The band gap, volume per atom and longitudinal speed of sound shown for these 9 crystals that contain zinc come from r2SCAN+D3(BJ) calculations run in GPAW.

| crystal | structure | band gap (eV) | volume per atom (Å³) | longitudinal speed of sound (km/s) |
|---|---|---|---|---|
| Zn4TeS3 | P3m1 | 0.8 | 21.2 | 4.91 |
| ZnCdTe2 | P3m1 | 1.3 | 31.0 | 3.48 |
| Zn4TeSe3 | Amm2 | 1.4 | 23.5 | 4.32 |
| Zn4TeSe2S | Pm | 1.4 | 22.7 | 4.50 |
| LiZnAs | half-Heusler | 1.3 | 16.8 | 5.15 |
| ZnHg2Te2S | P3m1 | 0.0 | 29.4 | 3.00 |
| ZnHgS2 | P6_3mc | 0.9 | 22.3 | 3.99 |
| ZnCd2Te2S | P3m1 | 0.3 | 29.0 | 3.48 |
| ZnSe | wurtzite | 2.0 | 22.2 | 4.49 |

- In most cases, a crystal with a higher longitudinal speed of sound has a smaller volume per atom.
- ZnCdTe2 has a higher longitudinal speed of sound than ZnHg2Te2S (3.48 km/s against 3.00 km/s). Its volume per atom, at 31.0 Å³, is nevertheless larger than the 29.4 Å³ of ZnHg2Te2S.
- The longitudinal speed of sound ranges from 3.00 km/s for ZnHg2Te2S to 5.15 km/s for LiZnAs.